## Defect formation energy, maximum shift of a host atom and outward shift of the neighbours in point defects in crystals that contain silver

The table lists the defect formation energy, maximum shift of a host atom and outward shift of the neighbours of 10 point defects in crystals that contain silver, all calculated with PET-OMat-S in UPET 0.3.1.

```json
[
  {"crystal": "AlAgTe2", "crystal structure": "R-3m", "defect": "Te vacancy, cell of 27 atoms", "defect formation energy (eV)": 0.86, "max. shift of a host atom (Å)": 1.94, "mean outward shift of neighbours (Å)": -0.682},
  {"crystal": "Zn2InAgSe4", "crystal structure": "Cm", "defect": "In vacancy, cell of 31 atoms", "defect formation energy (eV)": 2.82, "max. shift of a host atom (Å)": 0.70, "mean outward shift of neighbours (Å)": -0.297},
  {"crystal": "AlAgO2", "crystal structure": "P6_3/mmc", "defect": "Al-on-Ag antisite, cell of 32 atoms", "defect formation energy (eV)": -0.93, "max. shift of a host atom (Å)": 0.13, "mean outward shift of neighbours (Å)": -0.134},
  {"crystal": "TiAl2Ag", "crystal structure": "P4/mmm", "defect": "Al vacancy, cell of 31 atoms", "defect formation energy (eV)": 1.72, "max. shift of a host atom (Å)": 0.15, "mean outward shift of neighbours (Å)": -0.022},
  {"crystal": "AgPt", "crystal structure": "R-3m", "defect": "Pt vacancy, cell of 31 atoms", "defect formation energy (eV)": 1.68, "max. shift of a host atom (Å)": 0.08, "mean outward shift of neighbours (Å)": -0.020},
  {"crystal": "Li4InAg2Bi", "crystal structure": "R3m", "defect": "Ag vacancy (next to 1 Bi, 3 In and 10 Li), cell of 31 atoms", "defect formation energy (eV)": 0.91, "max. shift of a host atom (Å)": 0.14, "mean outward shift of neighbours (Å)": -0.004},
  {"crystal": "Zr2Ag", "crystal structure": "I4/mmm", "defect": "Ag vacancy, cell of 26 atoms", "defect formation energy (eV)": 1.37, "max. shift of a host atom (Å)": 0.04, "mean outward shift of neighbours (Å)": -0.003},
  {"crystal": "Ag5Pb2O6", "crystal structure": "P-31m", "defect": "Ag-on-Pb antisite, cell of 26 atoms", "defect formation energy (eV)": 2.81, "max. shift of a host atom (Å)": 0.38, "mean outward shift of neighbours (Å)": 0.025},
  {"crystal": "LiTa2AgTe6", "crystal structure": "C2/m", "defect": "Te vacancy (next to 2 Li, 3 Ta and 7 Te), cell of 29 atoms", "defect formation energy (eV)": 1.10, "max. shift of a host atom (Å)": 1.00, "mean outward shift of neighbours (Å)": 0.098},
  {"crystal": "Ag3BiTe4", "crystal structure": "C2/m", "defect": "Bi-on-Ag antisite (site 2 of 2), cell of 24 atoms", "defect formation energy (eV)": -0.24, "max. shift of a host atom (Å)": 0.40, "mean outward shift of neighbours (Å)": 0.107}
]
```

Across the table, the outward shift of the neighbours and the maximum shift of a host atom vary without a clear pattern between them. Of all entries, the Te vacancy in AlAgTe2 shows the largest maximum shift of a host atom (1.94 Å), while the Ag vacancy in Zr2Ag shows the smallest maximum shift of a host atom (0.04 Å). The defect energies assume neutral defects and atoms exchanged with the pure elements.